### Band gap, Poisson's ratio, elastic constant C44 and shear modulus for a set of crystals that contain aluminium

This section collects band gap, Poisson's ratio, elastic constant C44 and shear modulus for 11 crystals that contain aluminium. The values are results of PBEsol calculations carried out with VASP.

| crystal | structure | band gap (eV) | Poisson's ratio | C44 (GPa) | shear modulus (GPa) |
|---|---|---|---|---|---|
| AlInBi2 | P-4m2 | 0.000 | 0.31 | 22.6 | 17.17 |
| TiAlCuIr | F-43m | 0.000 | 0.36 | 108.8 | 58.62 |
| SrAl2Bi2 | P6_3/mmc | 0.000 | 0.26 | 23.2 | 23.11 |
| BaAlPb | P-6m2 | 0.000 | 0.22 | 26.9 | 24.13 |
| Sc4Al3Ru | Im-3m | 0.000 | 0.25 | 99.0 | 58.89 |
| AlAg | WC type | 0.000 | 0.35 | 34.1 | 36.19 |
| TiAlRu | I4mm | 0.000 | 0.30 | 96.5 | 79.68 |
| Al4GaAs3P2 | I-4m2 | 1.354 | 0.27 | 54.8 | 42.80 |
| Al2GaInP4 | P-42m | 1.461 | 0.27 | 55.5 | 42.84 |
| GaAlP2 | I-42d | 1.469 | 0.26 | 63.2 | 49.10 |
| LaTiAlPbO6 | F-43m | 2.543 | 0.26 | 124.9 | 110.57 |

The band gap does not follow the Poisson's ratio in any evident way for this set of crystals. At the upper end of the Poisson's ratio column stands TiAlCuIr with 0.36. At the lower end stands BaAlPb with 0.22.